### Change in volume per atom and distance to the site's neighbours of gallium-doped crystals

Each row of the table belongs to one of 11 gallium-doped crystals and gives change in volume per atom and distance to the site's neighbours, calculated with GFN1-xTB in tblite.

```
crystal    crystal structure                                                              defect  change in volume (%)  mean distance to neighbours (Å)
Si3Sn                     R3                                          Ga-doped, cell of 24 atoms                 -0.20                           2.5848
LiPd7                  Fm-3m                                          Ga-doped, cell of 32 atoms                  0.07                           2.8184
Si3Ge4Sn          I2_12_12_1                                          Ga-doped, cell of 32 atoms                  0.88                           2.5117
Al4As3P                  R3m  Ga-doped, +3% biaxial strain in the (0001) plane, cell of 32 atoms                  0.22                           2.5173
SiGe                     R3m                                          Ga-doped, cell of 32 atoms                  1.18                           2.5088
SiGe4C5                   Cm                                          Ga-doped, cell of 30 atoms                  0.79                           2.1069
Si4Ge3Sn                 R3m                                          Ga-doped, cell of 32 atoms                 -0.47                           2.4651
SiGe7                   Amm2                                          Ga-doped, cell of 32 atoms                  0.36                           2.5536
Ru                       hcp                                          Ga-doped, cell of 36 atoms                  0.48                           2.7911
AlP                 wurtzite                                          Ga-doped, cell of 36 atoms                  0.13                           2.4707
Si10GeSn5                 P2                                          Ga-doped, cell of 32 atoms                  0.14                           2.5120
```

Looking at the distance to the site's neighbours alone, the range runs from 2.1069 Å for Ga-doped SiGe4C5 to 2.8184 Å for Ga-doped LiPd7. Across the table, the change in volume per atom and the distance to the site's neighbours vary without a clear connection. Taking the 6 crystals that contain germanium as one group, their mean distance to the site's neighbours is 2.4430 Å, against 2.6365 Å for the rest.